### Maximum atomic spin moment, density of states near the Fermi level and degree of spin polarisation near the Fermi level of crystals that contain germanium

The table lists the maximum atomic spin moment, density of states near the Fermi level and degree of spin polarisation near the Fermi level of 7 crystals that contain germanium, calculated with PBE in FLEUR MaX-R8.1. The geometries come from a prior relaxation with LDA. The mean atomic masses were not computed but derived from the formulas.

```
crystal,structure,max. spin moment of an atom (μB),DOS within 0.2 eV of the Fermi level (states/eV per atom),degree of spin polarisation (%),mean atomic mass (u)
PrAlGe,I4_1md,2.04,4.082,91.6,80
SmAlGe,I4_1md,5.55,3.666,90.4,83
Fe2Ni4SiGe,P4/mmm,2.36,1.084,54.6,56
Fe2Pd4SiGe,P4/mmm,2.67,0.933,63.4,80
Mn6ZnGeC2,P4/mmm,1.68,0.721,37.5,49
Mn2Al2GePb,P4mm,1.71,0.598,64.7,74
MnCrGe2,Heusler,1.88,0.558,46.9,63
```

The largest maximum atomic spin moment belongs to SmAlGe with 5.55 μB, the smallest maximum atomic spin moment to Mn6ZnGeC2 with 1.68 μB. Most crystals with a larger maximum atomic spin moment also have a higher mean atomic mass, with some exceptions.

Compare Fe2Ni4SiGe and Mn2Al2GePb. With 2.36 μB, the maximum atomic spin moment of Fe2Ni4SiGe is larger than the 1.71 μB of Mn2Al2GePb, yet its mean atomic mass, 56 u, is lower than 74 u. The mean maximum atomic spin moment is 1.76 μB among the 3 crystals that contain manganese and 3.15 μB among the others. With maximum atomic spin moments of 1.68 μB and 1.71 μB, Mn6ZnGeC2 and Mn2Al2GePb are close in maximum atomic spin moment. Their mean atomic masses, 49 u and 74 u, differ clearly.